Sheets that contain hafnium compared by minimum direct gap, effective hole mass, mean nearest-neighbour distance and energy above the bulk

The table lists the minimum direct gap, effective hole mass, mean nearest-neighbour distance and energy above the bulk of 13 sheets that contain hafnium, calculated with rev-vdW-DF2 in VASP 6.6.1.

```
crystal,form,minimum direct gap (eV),hole mass (mₑ),mean nearest-neighbour distance (Å),energy above the bulk (J/m²)
HfSnO3,2 layers,3.4,0.81,2.10,0.190
HfPtSe2S2,single layer,0.9,0.32,2.48,0.352
Hf2SnS6,2 layers,1.5,0.41,2.53,0.306
ZrHfSn2S8,single layer,1.5,0.36,2.54,0.294
HfS2,3 layers,1.9,0.27,2.54,0.337
HfSn2SeS5,single layer,1.2,0.37,2.57,0.284
HfSeS,2 layers,0.6,0.19,2.59,0.326
Hf2Se3S,3 layers,0.5,0.19,2.61,0.328
HfPt3Te4Se4,single layer,0.5,0.41,2.61,0.420
Hf3Se5S,2 layers,1.3,0.19,2.61,0.329
HfSe2,4 layers,1.4,0.18,2.67,0.363
ZrHf2Se6,2 layers,0.5,0.18,2.68,0.337
ZrHfSe4,single layer,0.5,0.17,2.68,0.339
```

There is a tendency for the mean nearest-neighbour distance to be smaller in crystals whose effective hole mass is larger. HfPt3Te4Se4 has a larger effective hole mass than HfS2 (0.41 mₑ against 0.27 mₑ), but its mean nearest-neighbour distance is larger (2.61 Å against 2.54 Å). Of the crystals in the table, 4 contain tin. Their mean effective hole mass is 0.49 mₑ, while that of the others is 0.23 mₑ.